The table lists elastic constant C11, density and volume per atom for 12 crystals with the Heusler structure. All values were calculated with PBEsol in VASP.

| crystal | C11 (GPa) | density (g/cm³) | volume per atom (Å³) |
|---|---|---|---|
| Al2NiCu | 191.8 | 6.0 | 12.2 |
| LiCu2Ge | 126.0 | 7.0 | 12.3 |
| FeNi2Sb | 163.6 | 9.4 | 13.0 |
| NbV2W | 327.4 | 10.7 | 14.7 |
| LuNi2Sn | 186.9 | 10.9 | 15.7 |
| CdAg2Au | 112.9 | 12.5 | 17.4 |
| ZrCdAg2 | 135.2 | 9.4 | 18.4 |
| Mg2CdAu | 81.6 | 8.0 | 18.5 |
| CdAg2Pb | 71.3 | 10.7 | 20.8 |
| LaZnHg2 | 84.2 | 10.9 | 23.2 |
| LaAlHg2 | 83.0 | 10.0 | 23.6 |
| Cs2HgTe | 18.3 | 5.8 | 42.6 |

At the top for elastic constant C11 stands NbV2W, with 327.4 GPa. At the bottom stands Cs2HgTe, with 18.3 GPa. Elastic constant C11 and volume per atom run in opposite directions, as a rule. A higher elastic constant C11 mostly comes with a smaller volume per atom.

LuNi2Sn breaks the tendency. With 186.9 GPa, its elastic constant C11 is higher than the 126.0 GPa of LiCu2Ge. Its volume per atom of 15.7 Å³ is larger than the 12.3 Å³ of LiCu2Ge. Split the table. The 3 crystals that contain mercury average 61.8 GPa in elastic constant C11, the remaining ones 155.2 GPa.